In the table below are the band gaps of 10 crystals of space group P-3m1 that contain selenium. These values were not taken from elsewhere but calculated by us with r2SCAN in GPAW 26.7.0. All calculations start from structures that had previously been relaxed with PBEsol. No calculation stands behind the mean atomic mass, which we obtained from the formula of each crystal.

```
crystal	mean atomic mass (u)	band gap (eV)
CdPb2Se3	127.3	0.64
Pb6SeS5	123.5	0.49
Pb3Se2S	135.3	0.48
Pb3SeS2	127.4	0.48
GePb2Se3	120.7	0.26
Cd6SeS5	76.1	0.23
FeNiSe2	68.1	0.00
CrNiSe2	67.2	0.00
CoNiSe2	68.9	0.00
CrFeSe2	66.4	0.00
```

The table suggests that a larger band gap goes, more often than not, with a higher mean atomic mass. Against this trend, CdPb2Se3 combines a larger band gap than Pb3Se2S (0.64 eV versus 0.48 eV) with a mean atomic mass that is lower (127.3 u versus 135.3 u). The mean band gap of the 5 crystals that contain lead is 0.47 eV. The crystals that remain have a mean band gap of 0.05 eV.